The following density, volume per atom and Fermi velocity of 10 crystals that contain tungsten come from calculations I ran in VASP 6.6.1 with rSCAN. The mean atomic mass needs no calculation. I derived it from the formula of each crystal.

```
crystal  structure  density (g/cm³)  volume per atom (Å³)  mean Fermi velocity (×10⁵ m/s)  mean atomic mass (u)
WSe3     ReO3 type            5.925                29.479                            5.96                105.19
AlWN2         P3m1            9.017                10.996                            2.43                 59.71
NbWSb2       P-6m2           10.583                20.407                            3.46                130.07
TiWN2        P-6m2           10.875                 9.914                            2.57                 64.93
NbWCN         P3m1           11.678                10.762                            3.90                 75.69
HfWSi         I4mm           12.978                16.651                            4.43                130.14
TiW2        I4/mmm           14.583                15.772                            4.37                138.52
TaWC2       P4/mmm           15.091                10.696                            8.49                 97.20
WN       NiAs type           16.447                 9.988                            8.24                 98.92
TaW2        I4/mmm           18.553                16.367                            8.12                182.88
```

I see a general tendency for Fermi velocity and density to increase together. The tendency does not hold for WSe3 and TiWN2. Although WSe3 has the higher Fermi velocity, 5.96 ×10⁵ m/s compared with 2.57 ×10⁵ m/s, its density of 5.925 g/cm³ is lower than the 10.875 g/cm³ of TiWN2. I find the largest value of Fermi velocity for TaWC2, 8.49 ×10⁵ m/s, and the smallest for AlWN2, 2.43 ×10⁵ m/s.